I ran MACE-MPA-0 calculations in MACE 0.3.16 on 14 crystals that contain iodine, and the table below collects their minimum optical phonon frequency, Young's modulus, elastic constant C12 and maximum zone-centre phonon frequency without LO shift.

| crystal | structure | min. optical phonon at Γ (cm⁻¹) | Young's modulus (GPa) | C12 (GPa) | max. phonon at Γ, no LO shift (cm⁻¹) |
|---|---|---|---|---|---|
| CuRu2P2I2 | F-43m | 46.2 | 20.75 | 55.17 | 326.94 |
| Tl2ICl | P4/mmm | -39.2 | 16.90 | 16.07 | 62.55 |
| Cs2AgSbI6 | P4/mmm | 10.5 | 18.80 | 9.62 | 119.12 |
| Cs3ICl2 | P-6m2 | 24.2 | 13.12 | 9.06 | 148.10 |
| Cs2GaAuI6 | P4/mmm | -69.2 | 20.61 | 12.64 | 122.71 |
| RbIO4 | F-43m | -84.5 | 11.17 | 10.33 | 807.33 |
| Ag3I2Br | P-3m1 | 15.0 | 24.03 | 30.66 | 113.40 |
| Cs2AuPI6 | P4/mmm | -161.8 | 23.86 | 16.02 | 131.31 |
| Y3C2I | P-3m1 | 39.7 | 106.86 | 61.22 | 463.91 |
| Li6I3N | P-3m1 | 42.3 | 42.49 | 20.36 | 653.68 |
| LiCrAsI | P3m1 | 60.8 | 40.14 | 24.83 | 271.80 |
| Na3CuI4 | P-43m | 25.8 | 8.77 | 13.97 | 143.91 |
| Na3LiI4 | P-43m | 32.1 | 7.21 | 11.75 | 225.39 |
| Cs6I4O | R-3c | 16.3 | 12.94 | 5.89 | 191.08 |

Crystals with a higher Young's modulus mostly have a higher elastic constant C12 as well, though not in every case. Cs2AgSbI6 and Na3CuI4 do not fit the tendency. With 18.80 GPa against 8.77 GPa, Cs2AgSbI6 has the higher Young's modulus, while its elastic constant C12 of 9.62 GPa is lower than the 13.97 GPa of Na3CuI4. A second exception: Cs3ICl2 has the higher Young's modulus (13.12 GPa against 7.21 GPa for Na3LiI4), yet its elastic constant C12 is lower (9.06 GPa against 11.75 GPa). CuRu2P2I2 and Cs2GaAuI6 have nearly the same Young's modulus (20.75 GPa and 20.61 GPa), but clearly different elastic constants C12: 55.17 GPa and 12.64 GPa. The elastic constant C12 is highest for Y3C2I and lowest for Cs6I4O, at 61.22 GPa and 5.89 GPa respectively. The 5 crystals that contain caesium have a mean elastic constant C12 of 10.65 GPa. The others average 27.15 GPa. I list imaginary phonon frequencies as negative values. Any negative entry therefore means the structure is not stable as given.